Here 15 crystals of space group P4/mmm are listed with formation energy, minimum direct gap and effective electron mass. These values were calculated in Quantum ESPRESSO with PBE. No calculation enters the mean atomic mass. It is fixed by the composition.

```
crystal     formation energy (eV/atom)  mean atomic mass (u)  minimum direct gap (eV)  electron mass (mₑ)
LiInF2                           −1.94                  39.9                    0.776               0.203
YSc2GaN4                         −1.30                  38.1                    0.299               0.219
Mg2TiSnO6                        −1.96                  31.1                    2.093               0.287
Sr2ZrPbO6                        −2.43                  57.0                    1.893               0.304
Ca2ZrSnO6                        −2.57                  38.6                    2.871               0.320
Ca2TaInO6                        −2.49                  47.2                    2.830               0.457
LuYAl2O6                         −3.14                  41.4                    3.240               0.470
Ba2SrHf3O9                       −3.36                  69.4                    3.996               0.490
Ba2CaHf3O9                       −3.32                  66.3                    4.000               0.497
Y2ScAlO6                         −3.08                  34.6                    2.442               0.510
CaZrAl2O6                        −2.89                  28.1                    2.422               0.628
SrSc2HfO6                        −2.86                  45.2                    1.784               0.641
Ba3HfTi2O9                       −3.17                  55.3                    1.937               0.678
La2LuAlO6                        −3.19                  57.6                    2.269               0.707
Sr2Hf3PbO9                       −3.08                  70.8                    3.179               0.828
```

A larger minimum direct gap mostly goes with a lower formation energy. This is a tendency, not a strict rule. The tendency fails for Ca2ZrSnO6 and Ba3HfTi2O9. The minimum direct gap is 2.871 eV for Ca2ZrSnO6 and 1.937 eV for Ba3HfTi2O9. The formation energy is −2.57 eV/atom for Ca2ZrSnO6 and −3.17 eV/atom for Ba3HfTi2O9, so that of Ca2ZrSnO6 is higher. The tendency also fails for Sr2Hf3PbO9 and La2LuAlO6. Sr2Hf3PbO9 has the larger minimum direct gap, with 3.179 eV compared with 2.269 eV. Its formation energy of −3.08 eV/atom is nonetheless higher than the value of −3.19 eV/atom for La2LuAlO6. The mean minimum direct gap is 3.311 eV for crystals that contain barium. There are 3 of them. The remaining crystals average 2.175 eV. Of the crystals in the table, Ba2CaHf3O9 has the largest minimum direct gap, at 4.000 eV. The smallest minimum direct gap belongs to YSc2GaN4, at 0.299 eV.